# The change in volume per atom, distance to the site's neighbours and substitution energy of point defects in crystals that contain gallium, as calculated

For 13 point defects in crystals that contain gallium, the change in volume per atom, distance to the site's neighbours and substitution energy were calculated with SevenNet-l3i5, using SevenNet 0.13.0, and are collected in the following table.

```
crystal     crystal structure                                                                 defect  change in volume (%)  mean distance to neighbours (Å)  substitution energy (eV)
Ga4Sb3P                 P-43m                                             Pb-doped, cell of 32 atoms                  2.87                             2.88                       0.6
Ga2Se3                     Cc                                             Cd-doped, cell of 50 atoms                  0.63                             2.67                       0.6
AlGaIn3P5                 R3m                                             Sb-doped, cell of 40 atoms                  1.42                             2.65                       1.2
GaAs                    I-4m2      Cd-doped, −3% biaxial strain in the (001) plane, cell of 32 atoms                  0.91                             2.59                       0.7
AlGa2In3P6                 C2                                             Cd-doped, cell of 36 atoms                 -0.13                             2.56                       0.5
Ga3SbAs2                I-4m2                                             Zn-doped, cell of 30 atoms                 -0.20                             2.50                       0.1
LuGaIn2O6                  R3                                             Cl-doped, cell of 40 atoms                  2.93                             2.50                       2.8
GaAlAs2                   R3m                                             Si-doped, cell of 28 atoms                 -0.49                             2.42                       0.8
AlGaInAs3                P3m1                                             Si-doped, cell of 24 atoms                 -2.58                             2.41                       0.4
GaIn2P3                 I-4m2                                              O-doped, cell of 30 atoms                 -2.89                             2.33                      -1.4
AlGa5N6                    R3                                              C-doped, cell of 48 atoms                  0.49                             1.94                       2.7
ScAlGa2N4               P-42m                                             Ge-doped, cell of 32 atoms                  0.73                             1.91                       2.7
GaN                    Cmc2_1  Al-doped, +1.2% biaxial strain in the (11-20) plane, cell of 32 atoms                 -0.33                             1.91                      -1.9
```

Where the substitution energy is higher, the change in volume per atom is mostly larger too. This does not hold for C-doped AlGa5N6 and Pb-doped Ga4Sb3P. The substitution energy of C-doped AlGa5N6 is higher (2.7 eV against 0.6 eV), but its change in volume per atom is smaller, at 0.49 % against 2.87 %.

Another case of this kind is given by Si-doped GaAlAs2 and Cd-doped AlGa2In3P6. The substitution energy of Si-doped GaAlAs2 is higher, at 0.8 eV against 0.5 eV, but the change in volume per atom of Si-doped GaAlAs2 is smaller, with -0.49 % compared with -0.13 % for Cd-doped AlGa2In3P6. The substitution energy is highest for Cl-doped LuGaIn2O6 (2.8 eV) and lowest for Al-doped GaN (-1.9 eV). The defect energies are for neutral defects, with atoms exchanged with the pure elements.